This table covers 7 boron interstitials in crystals that contain silicon. For each, it gives the defect formation energy, density of states near the Fermi level and maximum shift of a host atom. We calculated them with r2SCAN in VASP 6.6.1.

```
crystal     crystal structure                            defect  defect formation energy (eV)  DOS within 0.4 eV of the Fermi level (states/eV per atom)  max. shift of a host atom (Å)
Zr4HfTiSi4               P4/m  B interstitial, cell of 31 atoms                         −0.80                                                        0.6                          0.256
HfSi                     Pnma  B interstitial, cell of 33 atoms                          1.86                                                        0.3                          0.276
SiP2                     Pa-3  B interstitial, cell of 25 atoms                          1.55                                                        0.1                          0.792
TaW2MoSi8                P2/m  B interstitial, cell of 25 atoms                          1.47                                                        0.2                          0.261
Zr3Ti2Si3            P6_3/mcm  B interstitial, cell of 33 atoms                         −0.69                                                        0.6                          0.038
ZrSi2                    Cmcm  B interstitial, cell of 31 atoms                          2.61                                                        0.3                          0.269
NbWMoSi6                 Fmm2  B interstitial, cell of 28 atoms                          0.89                                                        0.1                          0.253
```

The B interstitial in SiP2 has the largest maximum shift of a host atom in the table, 0.792 Å. The B interstitial in Zr3Ti2Si3 has the smallest, 0.038 Å. The defect formation energy and the maximum shift of a host atom tend to rise together. A higher defect formation energy usually goes with a larger maximum shift of a host atom. The B interstitial in ZrSi2 and the B interstitial in SiP2 go against this trend. The B interstitial in ZrSi2 has the higher defect formation energy of the two, 2.61 eV against 1.55 eV. Yet its maximum shift of a host atom is smaller: 0.269 Å against 0.792 Å. The mean maximum shift of a host atom is 0.188 Å for the 3 crystals that contain zirconium. It is 0.396 Å for the remaining ones. The defects are neutral. Their energies are for atoms exchanged with the pure elements.